### Change in volume per atom, density of states near the Fermi level and distance to the site's neighbours for point defects in crystals that contain scandium

This memo covers 12 point defects in crystals that contain scandium. Their change in volume per atom, density of states near the Fermi level and distance to the site's neighbours were calculated with the unnamed plane-wave code using PBEsol, and the results are tabulated below.

| crystal | crystal structure | defect | change in volume (%) | DOS within 0.4 eV of the Fermi level (states/eV per atom) | mean distance to neighbours (Å) |
|---|---|---|---|---|---|
| ScTi3N4 | R-3m | 16.7% Nb | 1.58 | 0.349 | 2.1869 |
| ScAl | R-3m | Zn-doped, +4.5% biaxial strain in the (111) plane, cell of 32 atoms | -0.15 | 0.593 | 2.9461 |
| ScB2 | P6/mmm | Mg-doped, cell of 24 atoms | -0.39 | 0.273 | 2.5241 |
| Sc5Ge3 | P6_3/mcm | Sn-doped, cell of 32 atoms | 1.34 | 0.677 | 3.0241 |
| ScN | rock salt | Cd-doped, cell of 54 atoms | 0.67 | 0.133 | 2.3573 |
| ScAl2 | cubic Laves | Hf-doped, cell of 24 atoms | -0.73 | 0.509 | 3.1324 |
| LaScPd6 | P4/mmm | Au-doped, cell of 32 atoms | 0.40 | 0.448 | 2.8331 |
| Y2Sc3N5 | R-3m | 2.86% O | -0.16 | 0.051 | 2.3211 |
| ScInPdPt | F-43m | Cd-doped, cell of 32 atoms | -0.16 | 0.490 | 2.8239 |
| Sc4InN3 | P6_3/mmc | V-doped, cell of 48 atoms | -1.37 | 0.288 | 2.0057 |
| ScRu | CsCl type | 25% Zr | 1.36 | 0.657 | 2.7549 |
| ScCuSi | P-62m | Ta-doped, cell of 27 atoms | -1.38 | 0.304 | 2.9360 |

Crystals whose distance to the site's neighbours is larger mostly show a higher density of states near the Fermi level as well. Compare Mg-doped ScB2 with ScTi3N4 with 16.7% Nb: distance to the site's neighbours 2.5241 Å against 2.1869 Å, density of states near the Fermi level 0.273 states/eV per atom against 0.349 states/eV per atom. Here the larger distance to the site's neighbours comes with a lower density of states near the Fermi level, contrary to the tendency.

Averaged over the 4 crystals that contain nitrogen, the density of states near the Fermi level is 0.205 states/eV per atom. For the others the mean is 0.494 states/eV per atom. Although the distance to the site's neighbours of Zn-doped ScAl (2.9461 Å) is close to that of Ta-doped ScCuSi (2.9360 Å), their densities of states near the Fermi level differ markedly: 0.593 states/eV per atom against 0.304 states/eV per atom.